# Minimum optical phonon frequency and volume per atom for a set of crystals that contain gallium

All minimum optical phonon frequency and volume per atom values in the following table come from PBE calculations in GPAW 26.7.0. The table covers 11 crystals that contain gallium.

| crystal | structure | min. optical phonon at Γ (cm⁻¹) | volume per atom (Å³) |
|---|---|---|---|
| GaAuSi | half-Heusler | 80.9 | 19.095 |
| TaGaC2 | R3m | 117.5 | 13.873 |
| GaBAs2 | R3m | 80.8 | 18.800 |
| LiGa2Pt | Heusler | 125.1 | 14.793 |
| GaCu3 | Cu3Au type | 142.4 | 12.804 |
| GaInBiAs | R3m | 34.8 | 31.316 |
| MnGa | P4/mmm | 182.3 | 13.490 |
| Ga2Co | P4/mmm | 108.4 | 14.675 |
| Ga3SbS4 | I4/mmm | 59.2 | 20.320 |
| Ga2In3As5 | Cm | 48.7 | 27.141 |
| ScGa2Au | Heusler | 79.8 | 17.946 |

No crystal in the table has a volume per atom above that of GaInBiAs (31.316 Å³) or below that of GaCu3 (12.804 Å³). I see a tendency for volume per atom and minimum optical phonon frequency to move in opposite directions, with some exceptions. There are exceptions, such as GaAuSi and ScGa2Au: GaAuSi has the larger volume per atom (19.095 Å³ against 17.946 Å³), yet its minimum optical phonon frequency is higher (80.9 cm⁻¹ against 79.8 cm⁻¹).